## Calculated densities of states near the Fermi level for crystals that contain titanium

This table holds calculated values of densities of states near the Fermi level for 8 crystals that contain titanium. The calculations used LDA and were run in SIESTA 5.4.2. All crystals entered the calculations in structures previously relaxed with PBEsol. No calculation was needed for the mean atomic mass, which follows from the formula.

| crystal | mean atomic mass (u) | DOS within 0.2 eV of the Fermi level (states/eV per atom) |
|---|---|---|
| TiNbSi2Ge2 (C2) | 57.0 | 0.284 |
| ZrHfTiN3 (I4mm) | 59.9 | 0.339 |
| ZrHf2Ti2N5 (Imm2) | 61.4 | 0.353 |
| HfTiN2 (P4/nmm) | 63.6 | 0.379 |
| Ti2N (I4_1/amd) | 36.6 | 0.413 |
| Ti2N (rutile) | 36.6 | 0.482 |
| TiW6 (C2/m) | 164.4 | 0.486 |
| TiAl2CoNi2 (Amm2) | 46.4 | 0.634 |

We find no clear link between the mean atomic mass and the density of states near the Fermi level for this set of crystals. A calculation of this kind does not establish that a crystal can be made. Several of the crystals listed exist only on paper.